**Volume per atom and minimum direct gap of crystals that contain antimony**

This table holds calculated volume per atom and minimum direct gap for 8 crystals that contain antimony. The calculations used PBEsol and were run in VASP.

```
crystal              volume per atom (Å³)  minimum direct gap (eV)
Sc2GeSnSb2S8 (C222)                  22.1                     0.23
Al7Sb4P3 (R3m)                       25.3                     0.35
Zn2Ge2SbAsP2 (P1)                    22.3                     0.44
Al2InSb3 (I-4m2)                     31.0                     0.77
Ga3SbN2 (Cmc2_1)                     15.5                     1.10
LiZn3SbO6 (R-3c)                     11.6                     1.53
Na2NbSbO6 (P4/mmm)                   12.2                     1.83
Mg2Sb2O7 (C2/m)                      13.8                     2.38
```

- Where the volume per atom is larger, the minimum direct gap is mostly smaller.
- Al2InSb3 and Sc2GeSnSb2S8 go against this tendency. Al2InSb3 has the larger volume per atom of the two (31.0 Å³ against 22.1 Å³). Yet its minimum direct gap is larger: 0.77 eV against 0.23 eV.
- Another case is Mg2Sb2O7 compared with LiZn3SbO6. Mg2Sb2O7 has the larger volume per atom of the two, 13.8 Å³, while LiZn3SbO6 has 11.6 Å³. However, the minimum direct gap of Mg2Sb2O7 is 2.38 eV, which is larger than the value for LiZn3SbO6, 1.53 eV.
- For Al2InSb3 the volume per atom is 31.0 Å³, the largest value here. For LiZn3SbO6 it is 11.6 Å³, the smallest value.